Calculations with PBEsol in VASP 6.6.1 gave the electron affinity and ionisation energy of the 9 films that contain titanium listed here.

| crystal | crystal structure | film | electron affinity (eV) | ionisation energy (eV) |
|---|---|---|---|---|
| TiCoBi(110) | half-Heusler | 10.5 Å | 4.027 | 4.237 |
| TiO2(001) | Pbcn | 4.9 Å | 4.502 | 7.018 |
| MgTiIn2N4(11-20) | P-6m2 | 5.3 Å | 4.264 | 4.502 |
| ZrTiO4(001) | P2/c | 12.7 Å | 3.896 | 6.123 |
| Ca2Ti2MnO8(110) | C2/m | 15.6 Å | 3.672 | 5.405 |
| TiWO5(100) | Pmn2_1 | 9.4 Å | 5.550 | 6.519 |
| TiNiO3(0001) | R-3 | 9.0 Å | 6.489 | 6.994 |
| TiPdSi(110) | half-Heusler | 8.2 Å | 4.047 | 4.176 |
| Rb2TiCl6(111) | Fm-3m | 17.1 Å | 4.463 | 6.624 |

The calculated electron affinity was largest for TiNiO3(0001) (6.489 eV) and smallest for Ca2Ti2MnO8(110) (3.672 eV). A larger electron affinity generally went together with a higher ionisation energy. Against this tendency, the ionisation energy of TiPdSi(110) (4.176 eV) was lower than that of Ca2Ti2MnO8(110) (5.405 eV), even though its electron affinity was larger (4.047 eV against 3.672 eV).